Listed here are 13 crystals that contain zinc with their net spin moment per atom, volume per atom and formation energy, each obtained from a PBE+U calculation in VASP 6.6.1.

| crystal | structure | net moment per atom (μB) | volume per atom (Å³) | formation energy (eV/atom) |
|---|---|---|---|---|
| Zn3NiGe2O8 | Pmc2_1 | 0.1 | 11.47 | -1.82 |
| K2ZnCrF7 | Imma | 0.3 | 15.09 | -3.00 |
| Gd3Zn2Si3 | Cmcm | 2.8 | 20.34 | -0.59 |
| La2VZnO6 | R-3 | 0.1 | 12.46 | -3.08 |
| CsGdZnTe3 | P2_1/m | 0.0 | 38.30 | -1.31 |
| Zn2FeO3 | C2/c | 0.0 | 10.35 | -1.58 |
| ZnCo11O16 | P-4m2 | 0.1 | 9.63 | -1.43 |
| ZnCrGeO4 | Pnma | 0.6 | 12.15 | -1.93 |
| MgZn4Co3O8 | P3m1 | 0.2 | 12.32 | -1.75 |
| Nb2ZnCo2O8 | C2/c | 0.0 | 12.88 | -2.31 |
| ZnCo4O7 | C2/c | 0.0 | 12.52 | -1.29 |
| K2Mn4Zn2O7 | P4_2/mnm | 0.0 | 14.57 | -1.81 |
| Sr2MnZn2F10 | C2/m | 0.0 | 13.73 | -3.27 |

No clear connection between formation energy and volume per atom appears in these results. Similar formation energies do not mean similar volumes per atom, as CsGdZnTe3 and ZnCo4O7 show with -1.31 eV/atom and -1.29 eV/atom against 38.30 Å³ and 12.52 Å³. Ranked by formation energy, Gd3Zn2Si3 stands at the top with -0.59 eV/atom and Sr2MnZn2F10 at the bottom with -3.27 eV/atom.